### Calculated ionisation energy, band gap and electron affinity for films with (110) faces

The table lists the ionisation energy, band gap and electron affinity of 13 films with (110) faces. All values were calculated with HSE06@PBE in GPAW 26.7.0. A relaxation with PBE preceded these calculations.

```
crystal	crystal structure	film	ionisation energy (eV)	band gap (eV)	electron affinity (eV)
LiSi2N3(110)	Cmc2_1	9.2 Å	6.42	4.94	1.483
LiCl(110)	rock salt	3.6 Å	8.12	6.52	1.600
CsTlBrCl(110)	P4mm	3.4 Å	5.87	4.12	1.745
Y2Si2O7(110)	–	11 Å, O at the surface	7.63	5.85	1.779
Na2Te(110)	–	8 Å, Na at the surface	5.09	2.57	2.518
HfSiO4(110)	I4_1/amd	11.7 Å	9.18	6.27	2.911
SiO2(110)	rutile	12.0 Å	9.37	5.89	3.481
MgCdO2(110)	P4/mmm	11.5 Å	5.36	1.75	3.607
LiInTe2(110)	I-42d	4.6 Å	6.01	2.37	3.645
AgInTe2(110)	I-42d	9.3 Å	5.66	1.65	4.016
LiGaO2(110)	P4/mmm	6.4 Å	6.95	2.01	4.933
BN(110)	zinc blende	3.8 Å	7.19	1.93	5.257
Cs2PbCl6(110)	Fm-3m	11.5 Å	8.29	2.55	5.747
```

The band gap ranges from 1.65 eV for AgInTe2(110) to 6.52 eV for LiCl(110). In most cases a larger band gap goes with a smaller electron affinity. This is a tendency, not a law. An exception: Cs2PbCl6(110) has a larger band gap than MgCdO2(110) (2.55 eV against 1.75 eV). Its electron affinity is larger all the same (5.747 eV against 3.607 eV). The tendency also fails for HfSiO4(110) compared with LiSi2N3(110). HfSiO4(110) has the larger band gap (6.27 eV against 4.94 eV). Its electron affinity is nevertheless larger (2.911 eV against 1.483 eV). A close band gap does not imply a close electron affinity. For Na2Te(110) the values are 2.57 eV and 2.518 eV. For Cs2PbCl6(110) they are 2.55 eV and 5.747 eV.